Below, density of states near the Fermi level and work function for 14 films that contain oxygen. All of it was calculated in SIESTA 5.4.2 at the LDA level. We used structures already relaxed with PBEsol and did not relax them again.

<table>
<tr><th>crystal</th><th>crystal structure</th><th>film</th><th>DOS within 0.2 eV of the Fermi level (states/eV per atom)</th><th>work function (eV)</th></tr>
<tr><td>InCu3O2(0001)</td><td>R-3m</td><td>9.7 Å</td><td>0.05</td><td>4.8</td></tr>
<tr><td>WSiO4(100)</td><td>Cmmm</td><td>6.4 Å</td><td>0.10</td><td>5.2</td></tr>
<tr><td>HfWO4(100)</td><td>Cmmm</td><td>13.5 Å</td><td>0.37</td><td>5.0</td></tr>
<tr><td>LiTiO2(11-20)</td><td>R-3m</td><td>8.6 Å</td><td>0.40</td><td>3.0</td></tr>
<tr><td>Co3PdPt2O6(010)</td><td>C2/m</td><td>12.7 Å</td><td>0.46</td><td>4.8</td></tr>
<tr><td>Ca5Ge2C3O5(100)</td><td>–</td><td>9 Å, Ge at the surface</td><td>0.48</td><td>3.9</td></tr>
<tr><td>VMnO4(100)</td><td>Cmmm</td><td>12.6 Å</td><td>0.52</td><td>6.6</td></tr>
<tr><td>VO2(001)</td><td>rutile</td><td>7.0 Å</td><td>0.55</td><td>4.8</td></tr>
<tr><td>CoPtO2(11-20)</td><td>R-3m</td><td>8.4 Å</td><td>0.66</td><td>4.8</td></tr>
<tr><td>MgPdO2(10-10)</td><td>R-3m</td><td>4.4 Å</td><td>0.70</td><td>5.1</td></tr>
<tr><td>SrCu2O3(100)</td><td>Cmmm</td><td>5.9 Å</td><td>0.72</td><td>4.4</td></tr>
<tr><td>IrO2(100)</td><td>rutile</td><td>4.5 Å</td><td>0.94</td><td>6.3</td></tr>
<tr><td>SrNiO2(001)</td><td>Cmcm</td><td>3.7 Å</td><td>0.95</td><td>3.2</td></tr>
<tr><td>TiO(11-20)</td><td>WC type</td><td>4.2 Å</td><td>1.14</td><td>3.1</td></tr>
</table>

Looking at density of states near the Fermi level, the range runs from 0.05 states/eV per atom for InCu3O2(0001) up to 1.14 states/eV per atom for TiO(11-20). Sorting by density of states near the Fermi level does not put the work function in any recognisable order. The density of states near the Fermi level barely separates IrO2(100) (0.94 states/eV per atom) from SrNiO2(001) (0.95 states/eV per atom). The work function does: 6.3 eV against 3.2 eV.